# Calculated band gaps for crystals that contain sulfur

For 11 crystals that contain sulfur, the table gives the band gaps as calculated in GPAW 26.7.0 at the WC level. Before the calculations, each structure was relaxed using r2SCAN. The mean atomic mass is not a calculated result. It follows directly from the formula.

| crystal | mean atomic mass (u) | band gap (eV) |
|---|---|---|
| CdAgAsS3 (Cc) | 65.2 | 1.49 |
| TiSnS4 (I-4) | 49.1 | 0.93 |
| Cd3TeS2 (Cmc2_1) | 88.2 | 0.81 |
| Hg2SeS (Cm) | 128.1 | 0.00 |
| CoAsS (Pca2_1) | 55.3 | 0.86 |
| MgHg2S3 (P3m1) | 86.9 | 0.24 |
| ScGeBiTe2S2 (Imm2) | 92.3 | 0.00 |
| Na2TaNbS6 (R3) | 51.2 | 0.98 |
| GaCuS2 (P6_3/mmc) | 49.3 | 0.43 |
| Zn2TeS (P3m1) | 72.6 | 0.34 |
| Cd3Se2S (Cmc2_1) | 87.9 | 0.62 |

There is a tendency for the band gap to be smaller when the mean atomic mass is higher. The tendency does not hold for CdAgAsS3 and GaCuS2. Although CdAgAsS3 has a higher mean atomic mass (65.2 u against 49.3 u), its band gap of 1.49 eV is larger than the 0.43 eV of GaCuS2. For the 3 entries that contain cadmium, the mean band gap comes to 0.97 eV. The other entries average 0.47 eV.